### Crystals that contain sodium compared by band gaps

We calculated the band gaps of 8 crystals that contain sodium with WC, running the calculations in Elk. The table gathers the results. The geometry of each crystal comes from an earlier relaxation with r2SCAN, a separate method. The mean atomic mass is listed for convenience. It is taken from the formula, not from the calculations.

| crystal | structure | mean atomic mass (u) | band gap (eV) |
|---|---|---|---|
| NaAlGe | P4/nmm | 41 | 0.000 |
| NaBr | rock salt | 51 | 4.063 |
| NaLi2Sb | Heusler | 40 | 0.715 |
| NaPb3 | P4/mmm | 161 | 0.000 |
| NaMgF3 | cubic perovskite | 21 | 6.139 |
| NaCl | rock salt | 29 | 5.058 |
| NaI | rock salt | 75 | 3.546 |
| NaF | rock salt | 21 | 6.429 |

As a rough rule, crystals with a larger band gap tend to have a lower mean atomic mass. The trend breaks for NaBr and NaLi2Sb: NaBr has a larger band gap (4.063 eV, against 0.715 eV for NaLi2Sb), but the mean atomic mass of NaBr is higher, at 51 u against 40 u. In NaF 6.429 eV, NaCl 5.058 eV, NaBr 4.063 eV, NaI 3.546 eV, a single element is replaced by the next one down its group each time, and the band gap goes down with each replacement.